**The density, elastic constant C12, elastic constant C11 and elastic constant C44 of some crystals that contain tin**

We calculated the density, elastic constant C12, elastic constant C11 and elastic constant C44 of 13 crystals that contain tin with GFN1-xTB. The calculations were run in tblite. The results are in the table.

| crystal | density (g/cm³) | C12 (GPa) | C11 (GPa) | C44 (GPa) |
|---|---|---|---|---|
| Pt7Sn (Fm-3m) | 18.513 | 191 | 235.1 | 9.30 |
| SiSn4 (R-3m) | 5.318 | 64 | 69.7 | 9.91 |
| Ge3Sn4Pb (P3m1) | 6.127 | 52 | 80.8 | 14.31 |
| GeSn9 (R3m) | 5.720 | 46 | 86.5 | 16.84 |
| SiSn5 (P-3m1) | 5.391 | 57 | 82.7 | 17.34 |
| SiSn (P6_3/mmc) | 4.476 | 62 | 94.1 | 20.85 |
| Ge5Sn2C (R3m) | 5.619 | 62 | 102.7 | 23.26 |
| Si3Ge5Sn2 (R3m) | 4.526 | 48 | 112.0 | 25.64 |
| Si9Sn (R3m) | 2.704 | 52 | 134.2 | 33.59 |
| Si9Sn2C (P3) | 3.356 | 72 | 161.4 | 34.58 |
| Si9SnC2 (P3) | 3.007 | 84 | 199.1 | 40.43 |
| Si9Sn (I-4m2) | 2.703 | 39 | 143.2 | 47.05 |
| Si7GeSnC7 (P3m1) | 3.886 | 92 | 316.1 | 65.97 |

In most cases, a higher density goes with a lower elastic constant C44. There may be exceptions. Si7GeSnC7 does not fit the trend when compared with Si9Sn (R3m). It has the higher density of the two (3.886 g/cm³ and 2.704 g/cm³). However, its elastic constant C44 is higher (65.97 GPa and 33.59 GPa). One more exception is GeSn9 compared with SiSn4. Its density is higher, 5.720 g/cm³ against 5.318 g/cm³. Its elastic constant C44 is higher, 16.84 GPa against 9.91 GPa. The density is highest for Pt7Sn, at 18.513 g/cm³. It is lowest for Si9Sn (I-4m2), at 2.703 g/cm³.